## Memo on distance to the site's neighbours and maximum gap near the Fermi level of point defects in crystals that contain arsenic

The table below lists the distance to the site's neighbours and maximum gap near the Fermi level of 13 point defects in crystals that contain arsenic, which I calculated with PBEsol in Quantum ESPRESSO.

| crystal | crystal structure | defect | mean distance to neighbours (Å) | max. gap near the Fermi level (eV) |
|---|---|---|---|---|
| YAsO4 | I4_1/a | Ca-doped, cell of 24 atoms | 2.40 | 3.688 |
| Rb2Al2As2O7 | Imm2 | 14.3% N | 1.85 | 2.600 |
| Al2GaAsP2 | Imm2 | Sn-doped, cell of 30 atoms | 2.56 | 1.280 |
| Sr4As2O | I4/mmm | Ca-doped, cell of 35 atoms | 2.70 | 1.128 |
| Al2BAsP2 | I-4m2 | Zn-doped, cell of 30 atoms | 2.44 | 1.122 |
| AlGaAsP | R3m | Cd-doped, cell of 28 atoms | 2.55 | 1.026 |
| Al2AsP | R3m | 14.3% Ge, −1.2% biaxial strain in the (0001) plane | 2.43 | 0.849 |
| MgGeAs2 | I-42d | Si-doped, cell of 32 atoms | 2.36 | 0.760 |
| B4SbAs3 | Cm | 16.7% Si | 2.04 | 0.616 |
| Tl3AsS3 | R3m | Te-doped, cell of 28 atoms | 2.42 | 0.553 |
| B2SbAs | R3m | S-doped, cell of 64 atoms | 2.09 | 0.471 |
| Al2GaInAs3P | Amm2 | Hg-doped, cell of 32 atoms | 2.58 | 0.364 |
| Ga4As3P | Cm | 25% Si | 2.39 | 0.292 |

Maximum gap near the Fermi level and distance to the site's neighbours do not appear to be related in any obvious way here.